The table lists 11 films that contain gallium with their minimum direct gap and ionisation energy, all calculated with PBEsol+D3 in SIESTA 5.4.2. All structures used here come from an earlier relaxation with PBEsol.

| crystal | crystal structure | film | minimum direct gap (eV) | ionisation energy (eV) |
|---|---|---|---|---|
| AlGaAg2As2I2(100) | C2 | 15.3 Å | 0.873 | 4.8 |
| GaBiO3(11-20) | R3c | 8.3 Å | 2.260 | 6.4 |
| GaAlN2(11-20) | P3m1 | 7.9 Å | 2.203 | 5.7 |
| GaN(110) | zinc blende | 9.5 Å | 1.741 | 5.7 |
| LaGaO3(11-20) | R-3c | 11.1 Å | 2.744 | 6.2 |
| Al3Ga2Sb4As(11-20) | R3m | 4.3 Å | 1.479 | 5.0 |
| Ga2BiSb(110) | – | 9 Å, Bi at the surface | 0.844 | 3.9 |
| AlGa2As2P(11-20) | P3m1 | 7.9 Å | 1.424 | 5.2 |
| Ga5As3P2(11-20) | R3m | 7.9 Å | 1.569 | 5.0 |
| GaSb(11-20) | wurtzite | 4.3 Å | 1.335 | 5.0 |
| Ga2AsP(100) | P-4m2 | 5.9 Å | 0.751 | 5.0 |

Sorting by ionisation energy roughly sorts by minimum direct gap as well, in the same direction. This does not hold for AlGa2As2P(11-20) against Ga5As3P2(11-20). With 5.2 eV its ionisation energy is higher than the 5.0 eV of Ga5As3P2(11-20), but its minimum direct gap is smaller: 1.424 eV compared with 1.569 eV. The same holds for Ga2AsP(100) against AlGaAg2As2I2(100). With 5.0 eV, the ionisation energy of Ga2AsP(100) is higher than that of AlGaAg2As2I2(100) (4.8 eV), and still the minimum direct gap of Ga2AsP(100), 0.751 eV, is smaller than that of AlGaAg2As2I2(100), 0.873 eV. The mean ionisation energy is 4.6 eV for the 3 crystals that contain antimony and 5.5 eV for those that do not.